# Calculated maximum shift of a host atom and defect formation energy of point defects in crystals that contain nickel

For 12 point defects in crystals that contain nickel, maximum shift of a host atom and defect formation energy were calculated with Quantum ESPRESSO at the PBEsol level, and the results are collected below.

| crystal | crystal structure | defect | max. shift of a host atom (Å) | defect formation energy (eV) |
|---|---|---|---|---|
| LaMgNi4 | F-43m | Mg-on-Ni antisite, cell of 24 atoms | 0.081 | 0.641 |
| AlNiCu | P3m1 | Al-on-Ni antisite, cell of 27 atoms | 0.072 | -0.452 |
| TiAlNi2 | Heusler | Ti vacancy, cell of 31 atoms | 0.048 | 2.869 |
| TiNiGe | Pnma | H interstitial, cell of 25 atoms | 0.088 | 0.047 |
| Ni2AuSn | Heusler | Ni-on-Sn antisite, cell of 32 atoms | 0.081 | 1.465 |
| Ti2NiMo | Heusler | Ti-on-Ni antisite, cell of 32 atoms | 0.062 | 1.246 |
| NiCu2 | Immm | Ni vacancy, cell of 26 atoms | 0.026 | 1.232 |
| MnNi3 | Cu3Au type | C interstitial, cell of 33 atoms | 0.081 | 0.320 |
| Ni | fcc | N interstitial, cell of 28 atoms | 0.075 | 0.685 |
| CaMgNi4 | F-43m | B interstitial, cell of 25 atoms | 0.449 | 0.931 |
| NiO | R-3m | Li interstitial, cell of 29 atoms | 0.281 | 1.573 |
| MnCoNi6 | P4/mmm | N interstitial, cell of 33 atoms | 0.098 | 0.316 |

For defect formation energy, the range runs from -0.452 eV for the Al-on-Ni antisite in AlNiCu up to 2.869 eV for the Ti vacancy in TiAlNi2. Across these crystals, defect formation energy does not follow maximum shift of a host atom in any obvious way.

In these results, defects are neutral and energies refer to atoms exchanged with the pure elements.